For 10 crystals that contain cobalt, the following table gives the maximum atomic spin moment, density of states near the Fermi level and degree of spin polarisation near the Fermi level as calculated with BEEF-vdW in VASP. Before these calculations, all structures were relaxed with PBEsol. We did not calculate the mean atomic mass. It is simply worked out from the chemical formula.

| crystal | mean atomic mass (u) | max. spin moment of an atom (μB) | DOS within 0.2 eV of the Fermi level (states/eV per atom) | degree of spin polarisation (%) |
|---|---|---|---|---|
| Co3Pt2 (P-3m1) | 113 | 1.83 | 0.9 | 41 |
| Co3Pd2 (P-3m1) | 78 | 1.80 | 1.0 | 46 |
| Co5Cu3 (R-3m) | 61 | 1.64 | 1.1 | 75 |
| GaCo4Ni3 (P4/mmm) | 60 | 1.56 | 1.2 | 67 |
| CrFeCoGe (F-43m) | 60 | 1.72 | 0.7 | 98 |
| GaFe3Co4 (P4/mmm) | 59 | 2.78 | 0.5 | 37 |
| Co3Ni2 (P-3m1) | 59 | 1.66 | 1.1 | 74 |
| CoNi (WC type) | 59 | 1.66 | 1.0 | 72 |
| Fe2Co5Ni2Si (P4/mmm) | 55 | 2.52 | 1.1 | 60 |
| MnAlCo2 (Heusler) | 50 | 2.64 | 0.5 | 79 |

Co3Ni2 1.1 states/eV per atom, Co3Pd2 1.0 states/eV per atom, Co3Pt2 0.9 states/eV per atom: along this series, where one element moves down its group, the density of states near the Fermi level falls at every step. As a rule of thumb, the density of states near the Fermi level tends to be lower where the maximum atomic spin moment is larger. There are exceptions. Not all crystals follow this pattern. The maximum atomic spin moment is larger for Fe2Co5Ni2Si (2.52 μB) than for CrFeCoGe (1.72 μB), whereas the density of states near the Fermi level of Fe2Co5Ni2Si (1.1 states/eV per atom) is higher than that of CrFeCoGe (0.7 states/eV per atom). The 4 crystals that contain nickel have a mean density of states near the Fermi level of 1.1 states/eV per atom. The others average 0.8 states/eV per atom.